Calculated with B3LYP in VASP: band gaps of 7 crystals that contain beryllium. These calculations used structures already relaxed with PBEsol. The mean atomic mass is not a calculated result. It follows from the formula.

| crystal | structure | mean atomic mass (u) | band gap (eV) |
|---|---|---|---|
| BeSO4 | I-4 | 17.5 | 9.267 |
| BeSeO4 | I-4 | 25.3 | 6.378 |
| BeTeO4 | I-4 | 33.4 | 4.677 |
| Zn2BeS3 | P3m1 | 39.3 | 4.511 |
| BeSe | zinc blende | 44.0 | 4.136 |
| BeCd2Te2Se | I-4m2 | 94.7 | 2.193 |
| BeHg2Te3 | P3m1 | 132.2 | 1.051 |

Without exception, ranking by mean atomic mass turns the ranking by band gap upside down. Of the crystals listed, 3 contain oxygen. For them the band gap averages 6.774 eV. The remaining crystals average 2.973 eV. The band gap ranges from 1.051 eV for BeHg2Te3 to 9.267 eV for BeSO4.